Table of density of states near the Fermi level and work function: films with (111) faces

This table covers 6 films with (111) faces. Their density of states near the Fermi level and work function come from LDA calculations run in VASP 6.6.1. Before these calculations, all structures had been relaxed with r2SCAN.

| crystal | crystal structure | film | DOS within 0.2 eV of the Fermi level (states/eV per atom) | work function (eV) |
|---|---|---|---|---|
| Cu3Ag(111) | Cu3Au type | 8.6 Å | 0.3 | 5.064 |
| Cu3Pt(111) | Cu3Au type | 10.6 Å | 0.4 | 5.390 |
| Ga2Au(111) | antifluorite | 7.0 Å | 0.4 | 4.404 |
| IrSi2(111) | fluorite | 13.1 Å | 0.5 | 5.118 |
| Pt3O4(111) | Pm-3n | 8.1 Å | 0.9 | 5.799 |
| V(111) | bcc | 7.7 Å | 1.5 | 4.006 |

The density of states near the Fermi level ranges from 0.3 states/eV per atom for Cu3Ag(111) to 1.5 states/eV per atom for V(111). Across the table, the work function says little about the density of states near the Fermi level.